# Crystals of three elements and their density and mean nearest-neighbour distance

The density and mean nearest-neighbour distance given here for 14 crystals of three elements are calculated values, obtained with r2SCAN in VASP. Unlike the other columns, the mean atomic mass is derived directly from the formula rather than calculated.

```
crystal   structure  mean atomic mass (u)  density (g/cm³)  mean nearest-neighbour distance (Å)
AgAu2Sn     Heusler                   155           13.339                                 2.93
NiBiO3         R-3c                    63            9.549                                 2.02
ZnHg2Te3      I-4m2                   142            7.104                                 2.75
Zr2HfSe6      P-3m1                    93            6.543                                 2.81
AlIn3N4          Pc                    53            6.272                                 2.02
TaAlSe4      I4_1md                    87            6.230                                 2.50
W2MoO9        P-3m1                    51            6.115                                 1.90
LaScN2       P4/mmm                    53            5.701                                 2.48
AlIn3As4         Cm                    84            5.167                                 2.55
TaSbO5         Cmcm                    55            4.986                                 1.89
NaLaTe2        R-3m                   104            4.979                                 3.25
Al7InN8        Cmmm                    26            4.881                                 1.99
KTaO3          Cmcm                    54            4.443                                 2.03
K3SbBr6       Fm-3m                    72            2.972                                 3.08
```

Crystals with a higher mean atomic mass tend to have a larger mean nearest-neighbour distance as well. One departure is seen for ZnHg2Te3, whose mean atomic mass of 142 u is higher than the 72 u of K3SbBr6, while its mean nearest-neighbour distance of 2.75 Å is smaller than the 3.08 Å of K3SbBr6. The largest mean nearest-neighbour distance in the table is found for NaLaTe2 (3.25 Å), the smallest for TaSbO5 (1.89 Å).